Listed below are 6 crystals of space group Fm-3m that contain oxygen together with their band gap and lattice parameter a. All values were calculated with PBEsol using the unnamed code.

```
crystal    band gap (eV)  a (Å)
WSeO6              0.619   7.29
YNbPb2O6           2.221   8.33
ScNbPb2O6          2.518   8.10
PaBa2YO6           3.577   8.74
LaNbPb2O6          1.568   8.57
Cd2MoSiO6          0.000   7.50
```

The band gap of PaBa2YO6, 3.577 eV, is the largest value in the table. At the other end, 0.000 eV is obtained for Cd2MoSiO6. In general, the band gap is larger where the lattice parameter a is larger. An exception is found for LaNbPb2O6 and ScNbPb2O6: the lattice parameter a of LaNbPb2O6 is larger (8.57 Å against 8.10 Å), yet its band gap is smaller (1.568 eV against 2.518 eV).